**Minimum direct gaps across a set of crystals of space group P3m1**

The table below lists the calculated minimum direct gaps of 7 crystals of space group P3m1, obtained with PBE0@PBE in GPAW 26.7.0. The geometries were taken from an earlier relaxation carried out with r2SCAN+D3(BJ). The mean atomic mass is included for reference. It follows from the formula and is not an outcome of the calculations.

| crystal | minimum direct gap (eV) | mean atomic mass (u) |
|---|---|---|
| Ga2In2TeSe3 | 1.5 | 92 |
| GaIn3Te2S2 | 1.7 | 92 |
| GaIn3Se4 | 1.7 | 91 |
| GeSnSe3S | 1.8 | 77 |
| Sn4SeS7 | 2.6 | 65 |
| W2MoS6 | 2.9 | 73 |
| PbI2 | 3.6 | 154 |

The minimum direct gap does not follow the mean atomic mass in any clear way across this set.

Not all of these crystals need be possible to make, and calculations of this kind cannot settle the question. Some exist only on paper.